Calculations with PBEsol in CP2K provide the formation energy and density of states near the Fermi level of the 9 crystals of four elements shown in the table below.

```
crystal     structure  formation energy (eV/atom)  DOS within 0.2 eV of the Fermi level (states/eV per atom)
Sr2NbBiO6      P4/mmm                       -2.30                                                      0.123
Ba2HfTaO6      P4/mmm                       -3.28                                                      0.195
La2VAlO6       P4/mmm                       -3.14                                                      0.212
TiCuPbH6        F-43m                        0.23                                                      0.402
ZrHfSiSe6        P3m1                       -0.64                                                      0.440
Ti2PtIrSi4         Pm                       -0.55                                                      0.448
ZrTiSiGe         Pmmm                       -0.56                                                      0.516
SrZrFe4Ge4       C2/m                       -0.27                                                      0.630
NbCoIrRu         Pmmm                       -0.29                                                      0.867
```

In general, the density of states near the Fermi level increases with the formation energy, although the correspondence is not strict. TiCuPbH6 departs from this trend. Its formation energy is higher than that of ZrTiSiGe (0.23 eV/atom against -0.56 eV/atom), yet its density of states near the Fermi level is lower (0.402 states/eV per atom against 0.516 states/eV per atom). At the extremes of the table are TiCuPbH6, whose formation energy of 0.23 eV/atom is the highest formation energy listed, and Ba2HfTaO6, whose formation energy of -3.28 eV/atom is the lowest formation energy.